Log entry, crystals of space group Aem2: Young's modulus and lattice parameter a

Below are calculated Young's modulus and lattice parameter a for 6 crystals of space group Aem2. The method throughout is PET-OMat-S, and the code is UPET 0.3.1.

```
crystal       Young's modulus (GPa)  a (Å)
ZrZnCu2Se4                    33.84   7.99
CdCu2SiS4                     60.68   7.62
TiZnCu2Se2S2                  45.83   7.71
ScAl2InN4                    191.57   6.72
CuAgHgGeSe4                   42.78   8.33
LiGaTeS                       42.95   8.55
```

- No crystal in the table has a Young's modulus above that of ScAl2InN4 (191.57 GPa) or below that of ZrZnCu2Se4 (33.84 GPa).
- Crystals with a higher Young's modulus tend to have a smaller lattice parameter a, though this is a tendency and not a strict rule.
- An exception to watch for is LiGaTeS. Its Young's modulus of 42.95 GPa is above the 33.84 GPa of ZrZnCu2Se4, and still its lattice parameter a (8.55 Å) is larger than that of ZrZnCu2Se4 (7.99 Å).
- Split the table in two: the 3 crystals that contain selenium average 40.82 GPa in Young's modulus, and the rest average 98.40 GPa.